Films with (110) faces compared by minimum direct gap, ionisation energy, mean nearest-neighbour distance and surface energy

The table below lists the minimum direct gap, ionisation energy, mean nearest-neighbour distance and surface energy of 11 films with (110) faces, all calculated with r2SCAN in VASP.

```
crystal        crystal structure    film  minimum direct gap (eV)  ionisation energy (eV)  mean nearest-neighbour distance (Å)  surface energy (J/m²)
CuSi2N3(110)              Cmc2_1   4.7 Å                      3.1                     5.5                               1.7136                    1.7
AgGaS2(110)                I-42d  12.0 Å                      2.1                     6.2                               2.3139                    0.5
AlAs(110)            zinc blende  10.0 Å                      1.6                     5.6                               2.4366                    0.9
MgSiAs2(110)               I-42d  10.5 Å                      1.2                     5.4                               2.3866                    0.7
Ge2N2O(110)               Cmc2_1   4.9 Å                      2.6                     6.8                               1.7549                    1.5
SnSe(110)              rock salt  12.6 Å                      0.8                     4.5                               2.7757                    0.2
ZrSiO4(110)             I4_1/amd   4.7 Å                      4.5                     8.1                               1.7242                    1.4
TlCuSe2(110)               I-42d   8.3 Å                      0.3                     5.0                               2.4251                    0.3
LiF(110)               rock salt   7.2 Å                      7.0                     7.6                               1.9145                    1.0
GaAgSe2(110)               I-42d   4.2 Å                      2.9                     6.3                               2.3937                    0.3
Sn4PbSe5(110)             I4/mmm   6.0 Å                      1.1                     4.2                               2.7292                    0.1
```

Of the crystals in the table, SnSe(110) has the largest mean nearest-neighbour distance, 2.7757 Å, and CuSi2N3(110) has the smallest, 1.7136 Å. In most cases, the crystal with the higher surface energy has the smaller mean nearest-neighbour distance. AlAs(110) and AgGaS2(110) go against this. The surface energy is higher for AlAs(110) (0.9 J/m²) than for AgGaS2(110) (0.5 J/m²), whereas the mean nearest-neighbour distance of AlAs(110), 2.4366 Å, is larger than that of AgGaS2(110), 2.3139 Å.